# Computed density and refractive index across a set of crystals that contain sulfur

The table below lists the density and refractive index of 15 crystals that contain sulfur, all calculated with PBEsol in the unnamed plane-wave code.

```
crystal     structure  density (g/cm³)  long-wavelength refractive index
NaInS2         Pna2_1            3.141                              2.13
CuCSN          P6_3mc            3.041                              2.24
MgCdS2             Cm            3.536                              2.25
BaZnSO           Cmcm            5.518                              2.32
CaMg2S3         P-3m1            2.696                              2.34
MgS         NiAs type            2.676                              2.36
MgCd5S6            Cm            4.431                              2.42
ZnS            P6_3mc            4.211                              2.46
GeS2            I-42d            3.225                              2.48
YAuS2            R-3m            5.592                              2.53
GeSnSeS3           P1            3.837                              2.55
AlAgSeS    I2_12_12_1            4.586                              2.60
BaSnS2         P2_1/c            4.738                              2.79
Al2AgAuS4        P3m1            5.684                              3.07
AuBS2           I-42d            7.235                              3.27
```

Among these crystals, AuBS2 has the highest refractive index, 3.27, and NaInS2 the lowest refractive index, 2.13. There is a general tendency for the density to be higher where the refractive index is higher. One deviation concerns GeS2 and BaZnSO, where the refractive index is higher for GeS2 (2.48, compared with 2.32 for BaZnSO) but the density of GeS2 (3.225 g/cm³) is lower than that of BaZnSO (5.518 g/cm³). On average, crystals that contain gold (3 of them) show a refractive index of 2.96, and the others one of 2.41. Close agreement in refractive index between BaZnSO (2.32) and MgS (2.36) is not matched by their density, which is 5.518 g/cm³ and 2.676 g/cm³.